Computed density and maximum zone-centre phonon frequency without LO shift for crystals that contain titanium

Using SevenNet-l3i5 in SevenNet, density and maximum zone-centre phonon frequency without LO shift were calculated for 6 crystals that contain titanium, and the table gives the results.

| crystal | density (g/cm³) | max. phonon at Γ, no LO shift (cm⁻¹) |
|---|---|---|
| TiAu (P4/nmm) | 11.8 | 252 |
| TiMnCd2O6 (P4/mmm) | 6.2 | 668 |
| Ti3TaO8 (Immm) | 5.6 | 719 |
| Ba3ZrTi2Se9 (P4mm) | 5.2 | 301 |
| KLaTi2O6 (Fm-3m) | 5.0 | 808 |
| SrCaTi2O6 (Amm2) | 4.4 | 747 |

The maximum zone-centre phonon frequency without LO shift is highest for KLaTi2O6 (808 cm⁻¹) and lowest for TiAu (252 cm⁻¹). The density and the maximum zone-centre phonon frequency without LO shift tend to move in opposite directions: a crystal whose density is higher usually has a lower maximum zone-centre phonon frequency without LO shift. Compare TiMnCd2O6 with Ba3ZrTi2Se9: TiMnCd2O6 has the higher density, 6.2 g/cm³ against 5.2 g/cm³, and still its maximum zone-centre phonon frequency without LO shift (668 cm⁻¹) is higher than that of Ba3ZrTi2Se9 (301 cm⁻¹).

These calculations say nothing about whether each crystal can be made, and a few exist only on paper.